**Computed values of ionisation energy, band gap and electron affinity for films with (10-10) faces**

Below are 14 films with (10-10) faces with their ionisation energy, band gap and electron affinity. All values are calculated, with SCAN in VASP. I had relaxed the crystal structures with PBEsol before these calculations.

```
crystal             crystal structure                     film  ionisation energy (eV)  band gap (eV)  electron affinity (eV)
SiC(10-10)                     P6_3mc         10.7 Å, H-capped                    5.20            2.9                   2.256
KTlCl2(10-10)                   P-3m1                   15.0 Å                    6.39            4.1                   2.261
BN(10-10)                           –    9 Å, B at the surface                    6.60            4.2                   2.367
LiIO3(10-10)                     P6_3                    9.4 Å                    6.80            4.2                   2.573
AlN(10-10)                   wurtzite                   10.8 Å                    5.88            3.1                   2.804
Al6SeC3S2(10-10)                    –  10 Å, Al at the surface                    4.93            1.9                   3.073
Al5GaSeC3S2(10-10)                  –  10 Å, Ga at the surface                    5.16            1.7                   3.440
Al5InSeC3S2(10-10)                  –  10 Å, In at the surface                    4.68            1.1                   3.539
SiGe(10-10)                  wurtzite         13.6 Å, H-capped                    4.53            0.9                   3.603
AlSb(10-10)                  wurtzite                    7.5 Å                    5.09            1.3                   3.831
AlAs(10-10)                  wurtzite                   13.9 Å                    5.59            1.8                   3.833
Al6SbAs5(10-10)                  P31m                   12.2 Å                    5.48            1.6                   3.845
CdPbS2(10-10)                    R-3m                    6.9 Å                    5.73            1.4                   4.296
BP(10-10)                    wurtzite                   11.0 Å                    5.23            0.8                   4.471
```

I find that a larger electron affinity usually goes with a smaller band gap here. The tendency does not hold for LiIO3(10-10) and SiC(10-10). The electron affinity of LiIO3(10-10) is larger (2.573 eV against 2.256 eV), but its band gap (4.2 eV) is larger than that of SiC(10-10) (2.9 eV).